For 14 crystals that contain tungsten the table gives bulk modulus, longitudinal speed of sound and elastic constant C33, each value calculated at the PET-MAD-S 1.6 level with UPET.

| crystal | bulk modulus (GPa) | longitudinal speed of sound (km/s) | C33 (GPa) |
|---|---|---|---|
| Ti4WC2N3 (R3m) | 259.66 | 7.81 | 428.3 |
| Ti3Al2WC2 (P3m1) | 147.61 | 7.00 | 280.0 |
| WMo2N3 (P-3m1) | 308.16 | 6.85 | 580.4 |
| WMoSiC (P3m1) | 260.74 | 6.50 | 407.9 |
| TiWPC (R3m) | 210.30 | 6.32 | 344.5 |
| VWCN (R3m) | 274.11 | 6.21 | 432.2 |
| TiWMoC2 (R3m) | 243.04 | 6.18 | 405.4 |
| WMoC (I-4m2) | 297.46 | 6.11 | 467.1 |
| V3W2MoSi3 (I4mm) | 199.54 | 5.97 | 367.9 |
| TaWMoN3 (R3) | 284.54 | 5.94 | 550.3 |
| ZrTa4W3C8 (R3m) | 275.70 | 5.85 | 431.0 |
| TaWSiC (P3m1) | 233.24 | 5.74 | 416.7 |
| RhW (P4/mmm) | 279.61 | 5.19 | 412.4 |
| CaWS4 (I4_1/a) | 43.78 | 4.05 | 55.9 |

Looking across the table, a higher bulk modulus tends to come with a higher elastic constant C33. The tendency does not hold for every pair. WMoSiC has the higher bulk modulus (260.74 GPa against 233.24 GPa for TaWSiC), yet its elastic constant C33 of 407.9 GPa is lower than that of TaWSiC, at 416.7 GPa. Comparing RhW with Ti4WC2N3 gives another case that breaks the pattern, since RhW has the higher bulk modulus, 279.61 GPa compared with 259.66 GPa, and yet its elastic constant C33 of 412.4 GPa is lower than the 428.3 GPa of Ti4WC2N3.